This report covers 7 crystals that contain lead. For each of them I calculated the formation energy, minimum optical phonon frequency and bulk modulus with PBE in VASP 6.6.1, and the table gives the values.

| crystal | structure | formation energy (eV/atom) | min. optical phonon at Γ (cm⁻¹) | bulk modulus (GPa) |
|---|---|---|---|---|
| SrPbO3 | cubic perovskite | −1.60 | −111.2 | 101.7 |
| NiPb2 | Pnnm | 0.08 | 30.6 | 47.4 |
| MoPb2 | P6_222 | 0.72 | 43.5 | 88.6 |
| AgAuPb2 | Heusler | 0.03 | 49.0 | 57.8 |
| TaPbO3 | cubic perovskite | −2.05 | 52.6 | 188.9 |
| YPbPS | P4/mmm | −1.05 | 60.9 | 69.5 |
| Li2PbTeO6 | R3 | −1.33 | 137.1 | 100.9 |

Broadly, a crystal with a higher bulk modulus has a lower formation energy in these results. The trend fails for MoPb2 and AgAuPb2. MoPb2 leads in bulk modulus, 88.6 GPa to 57.8 GPa, and yet its formation energy of 0.72 eV/atom is higher than the 0.03 eV/atom of AgAuPb2.

I find the highest formation energy for MoPb2, at 0.72 eV/atom, and the lowest formation energy for TaPbO3, at −2.05 eV/atom. Averaged over the 3 crystals that contain oxygen, the formation energy is −1.66 eV/atom. For the rest it is −0.06 eV/atom.

I have written imaginary phonon frequencies as negative numbers in this table, so any negative value marks a structure that is not stable in this form.